**Calculated gap between filled and empty levels and maximum atomic spin moment of point defects in crystals that contain beryllium**

Calculations with r2SCAN in the unnamed code give the gap between filled and empty levels and maximum atomic spin moment of the 10 point defects in crystals that contain beryllium listed in the table below.

| crystal | crystal structure | defect | gap between filled and empty levels (eV) | max. spin moment of an atom (μB) |
|---|---|---|---|---|
| BeAg2SnSe4 | I-4 | Cl-doped, cell of 32 atoms | 0.31 | 0.196 |
| BeO | wurtzite | middle pair of P dopants, cell of 32 atoms | 1.11 | 0.324 |
| BeCd3S4 | P-43m | Sb-doped, cell of 32 atoms | 0.00 | 0.210 |
| MgBe3O4 | I-42m | Ga-doped, cell of 64 atoms | 0.42 | 0.136 |
| Be4Se3S | P-43m | Be vacancy, cell of 63 atoms | 0.00 | 0.184 |
| BeS | zinc blende | 3.7% As | 0.00 | 0.186 |
| CsBe2BO3F2 | R32 | N-doped, cell of 36 atoms | 2.37 | 0.425 |
| ZnBe5O6 | Cm | Be vacancy (site 5 of 5), cell of 35 atoms | 0.00 | 0.329 |
| RbBe2BO3F2 | R32 | Be vacancy, cell of 35 atoms | 0.07 | 0.370 |
| BeSe | zinc blende | Ge-doped, cell of 54 atoms | 0.00 | 0.452 |

For the crystals at hand, the maximum atomic spin moment does not follow the gap between filled and empty levels in any recognisable way.